**Table of mean nearest-neighbour distance and minimum direct gap for crystals of space group P4/mmm**

Calculated values of mean nearest-neighbour distance and minimum direct gap are given below for 9 crystals of space group P4/mmm. All calculations were performed with vdW-DF-cx in SIESTA 5.4.2.

```
crystal    mean nearest-neighbour distance (Å)  minimum direct gap (eV)
BaSrHf2O6                               2.2329                     3.86
Mg3ZnO4                                 2.1212                     3.42
SrHf2PbO6                               2.2259                     3.18
Sr2TiSnO6                               2.1345                     3.07
MgZnO2                                  2.1342                     2.75
Ca2TaAlO6                               2.0423                     2.17
Ca2ScTaO6                               2.1041                     1.81
Ba2ZrPbO6                               2.2761                     1.43
Ca2LuTaO6                               2.1424                     0.45
```

No consistent tendency links the minimum direct gap to the mean nearest-neighbour distance among the listed crystals. Values of minimum direct gap of 3.07 eV for Sr2TiSnO6 and 0.45 eV for Ca2LuTaO6 are found, despite nearly equal values of mean nearest-neighbour distance of 2.1345 Å and 2.1424 Å.